### Crystals that contain cadmium: band gaps

Below are 9 crystals that contain cadmium. Their band gaps come from calculations with PBEsol+D3 in SIESTA. The relaxation of the structures was done beforehand, with r2SCAN. Unlike the other columns, the mean atomic mass is not calculated. It is taken from the formula.

\begin{tabular}{lrr}
\hline
crystal & band gap (eV) & mean atomic mass (u) \\
\hline
Cd8Te3Se4S (P3m1) & 0.38 & 101.9 \\
Cd4TeSe2S (Pm) & 0.43 & 95.9 \\
Zn3CdHgSe5 (Imm2) & 0.56 & 90.4 \\
MgZnCd2O4 (Amm2) & 0.59 & 47.3 \\
GaInCdO4 (R3m) & 0.61 & 51.6 \\
Cd8TeSe4S3 (P3m1) & 0.75 & 89.9 \\
MgZn2CdO4 (Pm) & 0.88 & 41.4 \\
Cd2Ge2N3Cl3 (R3) & 0.96 & 51.8 \\
Mg2Cd3Te5 (R3m) & 1.17 & 102.4 \\
\hline
\end{tabular}

The largest band gap belongs to Mg2Cd3Te5, with 1.17 eV. The smallest band gap belongs to Cd8Te3Se4S, with 0.38 eV. Looking at the band gap and the mean atomic mass together, we find no clear relation between them.